## Crystals of three elements: volume per atom, formation energy and band gap

Calculations with SCAN+rVV10 in VASP gave volume per atom, formation energy and band gap for 12 crystals of three elements. The results are listed below.

| crystal | structure | volume per atom (Å³) | formation energy (eV/atom) | band gap (eV) |
|---|---|---|---|---|
| CoSnPb | Ima2 | 18.9 | 0.232 | 0.0 |
| Mo3As2P | P-62c | 15.3 | -0.379 | 0.0 |
| AuPd2Sn | P4/mmm | 16.5 | -0.335 | 0.0 |
| Mo6As5P | P-62m | 15.5 | -0.324 | 0.0 |
| SrPbO2 | Pmc2_1 | 17.5 | -2.142 | 1.5 |
| Al3AsP2 | I-4m2 | 21.1 | -0.681 | 1.8 |
| KNbO3 | P4mm | 12.8 | -2.894 | 2.0 |
| Ag2MoO4 | spinel | 14.1 | -1.350 | 2.2 |
| Mg2TeS | Cm | 27.3 | -1.279 | 2.5 |
| HfZnN2 | P3m1 | 11.8 | -1.257 | 2.6 |
| CsSnBr3 | Pnma | 35.9 | -1.507 | 2.7 |
| Si2SnO6 | C2 | 13.6 | -2.556 | 4.0 |

In this table, the formation energy does not follow the volume per atom in any clear way.